Crystals of space group P6_3/m compared by formation energy and band gap

For 9 crystals of space group P6_3/m, we calculated the formation energy and band gap with LDA, using VASP. The results are collected in the table that follows.

| crystal | formation energy (eV/atom) | band gap (eV) |
|---|---|---|
| La2Si3O9 | -3.46 | 4.41 |
| LaCl3 | -2.68 | 3.99 |
| YH3O3 | -2.30 | 3.80 |
| LaH3O3 | -2.25 | 3.69 |
| InMo3S3 | -0.63 | 0.00 |
| AgMo3S3 | -0.53 | 0.00 |
| InMo3Te3 | -0.22 | 0.00 |
| AgRu3S3 | -0.16 | 0.00 |
| Si3Sb4 | 0.41 | 0.00 |

Of all the crystals in the table, Si3Sb4 has the highest formation energy, at 0.41 eV/atom, and La2Si3O9 has the lowest, at -3.46 eV/atom. There is a general tendency in the table for a higher formation energy to go along with a smaller band gap. If we separate the 3 crystals that contain lanthanum from the rest, the mean formation energy comes to -2.80 eV/atom for that group and -0.57 eV/atom for the others. As a rule, LDA underestimates band gaps compared with measurement.